The ionisation energy, minimum direct gap and electron affinity of 14 films with (110) faces were calculated with PBE, using CP2K, and are collected in the table. Before these calculations, the structures were relaxed with PBEsol.

```json
[
  {"crystal": "HfSiO4(110)", "crystal structure": "I4_1/amd", "film": "4.7 Å", "ionisation energy (eV)": 7.878, "minimum direct gap (eV)": 4.006, "electron affinity (eV)": 3.9},
  {"crystal": "Rb2NiF6(110)", "crystal structure": "Fm-3m", "film": "8.9 Å", "ionisation energy (eV)": 7.791, "minimum direct gap (eV)": 1.509, "electron affinity (eV)": 6.3},
  {"crystal": "HfTiO4(110)", "crystal structure": "I4_1md", "film": "9.4 Å", "ionisation energy (eV)": 7.554, "minimum direct gap (eV)": 2.927, "electron affinity (eV)": 4.6},
  {"crystal": "LiF(110)", "crystal structure": "rock salt", "film": "9.9 Å", "ionisation energy (eV)": 7.312, "minimum direct gap (eV)": 6.330, "electron affinity (eV)": 1.0},
  {"crystal": "TiO2(110)", "crystal structure": "I4_1/amd", "film": "6.7 Å", "ionisation energy (eV)": 6.495, "minimum direct gap (eV)": 2.238, "electron affinity (eV)": 4.3},
  {"crystal": "ZnS(110)", "crystal structure": "zinc blende", "film": "11.4 Å", "ionisation energy (eV)": 6.040, "minimum direct gap (eV)": 2.429, "electron affinity (eV)": 3.6},
  {"crystal": "GeSe2(110)", "crystal structure": "I-42d", "film": "12.2 Å", "ionisation energy (eV)": 5.879, "minimum direct gap (eV)": 1.441, "electron affinity (eV)": 4.5},
  {"crystal": "GaN(110)", "crystal structure": "zinc blende", "film": "8.0 Å", "ionisation energy (eV)": 5.752, "minimum direct gap (eV)": 1.676, "electron affinity (eV)": 4.2},
  {"crystal": "NaI(110)", "crystal structure": "rock salt", "film": "6.8 Å", "ionisation energy (eV)": 5.386, "minimum direct gap (eV)": 2.951, "electron affinity (eV)": 2.4},
  {"crystal": "KInS2(110)", "crystal structure": "I-42d", "film": "10.1 Å", "ionisation energy (eV)": 5.293, "minimum direct gap (eV)": 2.199, "electron affinity (eV)": 3.1},
  {"crystal": "InP(110)", "crystal structure": "zinc blende", "film": "8.3 Å", "ionisation energy (eV)": 5.249, "minimum direct gap (eV)": 1.323, "electron affinity (eV)": 3.9},
  {"crystal": "LiAsSe2(110)", "crystal structure": "C2/m", "film": "10.8 Å", "ionisation energy (eV)": 5.066, "minimum direct gap (eV)": 0.535, "electron affinity (eV)": 4.5},
  {"crystal": "Pb2TeSe(110)", "crystal structure": "Pmc2_1", "film": "9.5 Å", "ionisation energy (eV)": 4.447, "minimum direct gap (eV)": 0.438, "electron affinity (eV)": 4.0},
  {"crystal": "SrCaPBr(110)", "crystal structure": "–", "film": "9 Å, Ca at the surface", "ionisation energy (eV)": 3.350, "minimum direct gap (eV)": 0.868, "electron affinity (eV)": 2.5}
]
```

The highest ionisation energy belongs to HfSiO4(110) (7.878 eV) and the lowest to SrCaPBr(110) (3.350 eV). On the whole, the ionisation energy is higher where the minimum direct gap is larger.

The tendency does not hold for NaI(110) and Rb2NiF6(110). Although NaI(110) has the larger minimum direct gap of the two (2.951 eV, 1.509 eV), its ionisation energy of 5.386 eV is lower than the 7.791 eV of Rb2NiF6(110). Likewise, KInS2(110) and GeSe2(110) do not follow the pattern. KInS2(110) has the larger minimum direct gap, 2.199 eV against 1.441 eV. Its ionisation energy, however, is lower than the one obtained for GeSe2(110): 5.293 eV compared with 5.879 eV.